Table of work function and surface energy for films with (100) faces

We calculated the work function and surface energy of 12 films with (100) faces with PBE, using VASP, and collected the results in this table.

| crystal | crystal structure | film | work function (eV) | surface energy (J/m²) |
|---|---|---|---|---|
| La2BiO2(100) | I4/mmm | 6.1 Å | 2.74 | 0.7 |
| LaNiSi(100) | I4_1md | 8.4 Å | 3.24 | 1.3 |
| Zr2Au(100) | I4/mmm | 5.0 Å | 3.65 | 1.7 |
| Ti2SeS(100) | Imm2 | 5.0 Å | 3.92 | 1.2 |
| NaCdAu2Ge2(100) | Imm2 | 8.6 Å | 3.94 | 0.6 |
| Ti3Nb(100) | I4/mmm | 8.0 Å | 4.05 | 1.7 |
| ZrNiGe2(100) | Pmn2_1 | 5.9 Å | 4.15 | 1.2 |
| Ga3SbS4(100) | I4/mmm | 8.2 Å | 4.25 | 0.1 |
| Ga3In2As3N2(100) | Imm2 | 5.8 Å | 4.53 | 0.6 |
| MoSiGe(100) | I4mm | 8.2 Å | 4.71 | 2.2 |
| PtGe(100) | Pnma | 11.6 Å | 4.76 | 1.2 |
| NbAs2(100) | C2/m | 4.1 Å | 4.97 | 1.0 |

In this table, the surface energy and the work function don't seem to be related in any clear way. The work function ranges from 2.74 eV for La2BiO2(100) up to 4.97 eV for NbAs2(100).